Computed volume per atom, transverse speed of sound and estimated Vickers hardness across crystals that contain arsenic

This table collects calculated volume per atom, transverse speed of sound and estimated Vickers hardness for 13 crystals that contain arsenic, obtained with PBEsol in VASP 6.6.1. Mean atomic masses are taken from the formulas, while all other values are calculated.

| crystal | structure | mean atomic mass (u) | volume per atom (Å³) | transverse speed of sound (km/s) | estimated Vickers hardness (GPa) |
|---|---|---|---|---|---|
| AlB3AsP3 | P3m1 | 28.4 | 14.04 | 5.2 | 13.72 |
| Ga3InAs2N2 | P3m1 | 62.7 | 17.63 | 2.5 | 5.55 |
| InBAsP | Pmn2_1 | 57.9 | 18.67 | 3.3 | 8.37 |
| Al4As3N | P-43m | 43.3 | 18.94 | 3.5 | 6.92 |
| Ga5SbAs2P2 | I-4m2 | 68.2 | 22.67 | 2.9 | 6.51 |
| Al6Sb2AsP3 | C2 | 47.8 | 23.55 | 3.3 | 5.61 |
| Al3InAs4 | Pm | 61.9 | 24.12 | 2.8 | 5.21 |
| Ga3InSbAs2P | Pmm2 | 78.3 | 24.70 | 2.6 | 5.54 |
| Al4GaSb2As3 | I-4m2 | 64.6 | 25.22 | 2.9 | 5.25 |
| AlGa2Sb2As | Imm2 | 80.8 | 26.66 | 2.6 | 5.08 |
| AlIn2SbAs2 | I-4m2 | 88.0 | 28.23 | 2.2 | 3.95 |
| AlIn3SbAs3 | P3m1 | 89.7 | 28.38 | 2.2 | 3.73 |
| AlIn2Sb2As | I-4m2 | 95.8 | 30.64 | 2.2 | 3.75 |

In this table, the volume per atom tends to fall as the estimated Vickers hardness rises. Al4As3N has a higher estimated Vickers hardness than Ga3InAs2N2 (6.92 GPa against 5.55 GPa), yet its volume per atom is larger: 18.94 Å³ against 17.63 Å³. Almost the same estimated Vickers hardness (5.55 GPa for Ga3InAs2N2, 5.54 GPa for Ga3InSbAs2P) goes with a clearly different volume per atom (17.63 Å³ against 24.70 Å³). The highest estimated Vickers hardness in the table belongs to AlB3AsP3 (13.72 GPa), the lowest to AlIn3SbAs3 (3.73 GPa). The 8 crystals that contain antimony have a mean estimated Vickers hardness of 4.93 GPa, the others a mean of 7.95 GPa.